The formation energy, band gap, volume per atom and density given here for 15 crystals of space group Cm that contain sulfur came from PBEsol calculations run in CP2K.

| crystal | formation energy (eV/atom) | band gap (eV) | volume per atom (Å³) | density (g/cm³) |
|---|---|---|---|---|
| Nb2B2SO7 | -2.23 | 1.026 | 10.1 | 4.815 |
| Pt2Sn2SeS7 | -0.44 | 0.659 | 22.7 | 5.663 |
| AlGaIn2S5O | -0.88 | 0.632 | 19.2 | 4.358 |
| Ge3Sn2TeSe2S2 | -0.33 | 0.369 | 25.3 | 5.286 |
| Ge3Sn2Te2Se2S | -0.30 | 0.267 | 26.4 | 5.664 |
| Nb2B2S7O | -0.83 | 0.261 | 16.3 | 3.797 |
| BiSbTe2S | -0.20 | 0.235 | 30.8 | 6.672 |
| Sb4Te3SeS2 | 0.05 | 0.000 | 28.4 | 5.915 |
| TiSn3Te3SeS4 | -0.42 | 0.000 | 26.9 | 5.107 |
| TiSn3TeSe3S4 | -0.48 | 0.000 | 25.3 | 4.906 |
| Cd2Hg2SeS3 | -0.40 | 0.000 | 26.5 | 6.280 |
| TaNb2VS10 | -0.62 | 0.000 | 23.3 | 3.765 |
| Pt2Pb3SeS4 | -0.35 | 0.000 | 22.6 | 8.974 |
| Cd2Cu2SeS3 | -0.34 | 0.000 | 21.7 | 5.048 |
| CoNiGeS4 | -0.43 | 0.000 | 16.5 | 4.576 |

In most pairs of crystals, the one with the higher formation energy also had the larger volume per atom. Cd2Cu2SeS3 and TiSn3TeSe3S4 did not fit this. The formation energy of Cd2Cu2SeS3 was higher (-0.34 eV/atom against -0.48 eV/atom), but its volume per atom, 21.7 Å³, was smaller than the 25.3 Å³ of TiSn3TeSe3S4. Of all entries, BiSbTe2S had the largest volume per atom, at 30.8 Å³, and Nb2B2SO7 the smallest, at 10.1 Å³. The 3 crystals that contain oxygen averaged 15.2 Å³ in volume per atom, while all other crystals averaged 24.7 Å³.